### Maximum zone-centre phonon frequency without LO shift, bulk modulus, formation energy and lattice parameter a across a set of crystals of space group P-4m2 that contain sulfur

The table lists the maximum zone-centre phonon frequency without LO shift, bulk modulus, formation energy and lattice parameter a of 9 crystals of space group P-4m2 that contain sulfur, all calculated with PET-MAD-S 1.6 in UPET.

| crystal | max. phonon at Γ, no LO shift (cm⁻¹) | bulk modulus (GPa) | formation energy (eV/atom) | a (Å) |
|---|---|---|---|---|
| Cd6Te5S | 233.3 | 40.59 | −0.61 | 4.5558 |
| Hg2SeS | 217.4 | 49.96 | −0.24 | 4.2908 |
| Zn6Te5S | 271.3 | 50.42 | −0.64 | 4.2374 |
| BeHgS2 | 544.8 | 75.45 | −0.67 | 3.7170 |
| MgHgS2 | 348.3 | 56.57 | −0.94 | 4.1269 |
| Cd2SeS | 249.9 | 54.32 | −0.79 | 4.2477 |
| Hg6Te5S | 202.7 | 40.55 | −0.20 | 4.5736 |
| Hg4Te3S | 202.7 | 41.63 | −0.20 | 4.5427 |
| Mg4Te3S | 329.4 | 39.30 | −1.20 | 4.4268 |

At 75.45 GPa, the bulk modulus of BeHgS2 is the highest in the set. That of Mg4Te3S, 39.30 GPa, is the lowest. The lattice parameter a and the bulk modulus tend to move in opposite directions: crystals with a larger lattice parameter a mostly show a lower bulk modulus.

With a lattice parameter a of 4.5558 Å, Cd6Te5S exceeds Mg4Te3S (4.4268 Å) in this respect, yet the bulk modulus of Cd6Te5S, 40.59 GPa, is higher than that of Mg4Te3S, 39.30 GPa. Averaged over the 5 crystals that contain tellurium, the bulk modulus comes to 42.50 GPa. For the others the mean is 59.08 GPa.